## Crystals of space group Pmn2_1 that contain germanium: mean nearest-neighbour distance and lattice parameter c

Here are 13 crystals of space group Pmn2_1 that contain germanium with their mean nearest-neighbour distance and lattice parameter c. These values come from LDA calculations run in SIESTA 5.4.2.

```
crystal    mean nearest-neighbour distance (Å)  c (Å)
Pd2GeSn                                 2.5569   6.28
Pt2SiGe                                 2.4587   5.95
Pd2SiGe                                 2.4565   6.14
Ru2SiGe                                 2.4461   6.34
PtIrSiGe                                2.4295   6.07
TiNiGe2                                 2.4278   5.09
TiNiSiGe                                2.3917   5.00
NiPdGe2                                 2.3907   5.93
CoPdGe2                                 2.3716   6.07
CoPtSiGe                                2.3618   5.91
NiPtSiGe                                2.3515   5.84
Ni2SiGe                                 2.2841   5.60
Li2CdGeO4                               1.8583   5.08
```

In this set, Pd2GeSn has the largest mean nearest-neighbour distance, 2.5569 Å, and Li2CdGeO4 the smallest, 1.8583 Å. On the whole, lattice parameter c and mean nearest-neighbour distance rise together here. Where the lattice parameter c is larger, the mean nearest-neighbour distance is usually larger as well. For NiPtSiGe and TiNiSiGe, the lattice parameter c is 5.84 Å and 5.00 Å, and the mean nearest-neighbour distance is 2.3515 Å and 2.3917 Å. Here the crystal with the larger lattice parameter c has the smaller mean nearest-neighbour distance, against the tendency. CoPdGe2 and TiNiGe2 are also an exception. The lattice parameter c of CoPdGe2 (6.07 Å) is larger than that of TiNiGe2 (5.09 Å), and still the mean nearest-neighbour distance of CoPdGe2 (2.3716 Å) is smaller than the 2.4278 Å of TiNiGe2. The lattice parameter c hardly separates TiNiGe2 (5.09 Å) from Li2CdGeO4 (5.08 Å), but the mean nearest-neighbour distance does: 2.4278 Å for the first and 1.8583 Å for the second. The series Ni2SiGe 2.2841 Å, Pd2SiGe 2.4565 Å, Pt2SiGe 2.4587 Å swaps a single element for the next one down its group, and the mean nearest-neighbour distance increases every time. Not every crystal in this list can necessarily be made. Calculations of this kind cannot show that, and some of the entries exist only on paper.